We used UPET 0.3.1 with PET-OMAD-S to calculate the longitudinal speed of sound, formation energy and Debye temperature of 14 crystals that contain aluminium. The table shows the values.

```
crystal	longitudinal speed of sound (km/s)	formation energy (eV/atom)	elastic Debye temperature (K)
AlGaCu (Pmmm)	4.926	-0.01	335.80
TiAlWSn3 (Cc)	4.465	-0.04	292.50
AlGaSbAs (Pm)	4.578	-0.21	293.80
NbAl2Ru (I-4m2)	5.917	-0.35	383.94
Al2Ga3InP6 (Cm)	5.932	-0.41	394.23
Al3Ir (Cu3Au type)	5.664	-0.46	329.08
Ti4Al3Si (Cmmm)	7.058	-0.48	532.05
LaY3Al8 (P-4m2)	5.709	-0.51	414.22
La2AlSi (Amm2)	4.096	-0.57	227.39
AlRh2Mo (P4/mmm)	6.341	-0.61	494.31
ScAl2In3N6 (P3m1)	6.537	-0.70	464.07
AlInB3N5 (Cm)	9.551	-0.73	889.42
Zr2AlWN4 (Cm)	6.696	-1.09	528.21
NaAlS2 (I-42d)	4.980	-1.21	303.16
```

Of all entries, AlInB3N5 has the highest Debye temperature (889.42 K). La2AlSi has the lowest (227.39 K). Where the longitudinal speed of sound is higher, the Debye temperature is usually higher too. Compare NbAl2Ru and LaY3Al8. The longitudinal speed of sound is 5.917 km/s for NbAl2Ru and 5.709 km/s for LaY3Al8. The Debye temperature of NbAl2Ru, 383.94 K, is nevertheless lower than that of LaY3Al8, 414.22 K.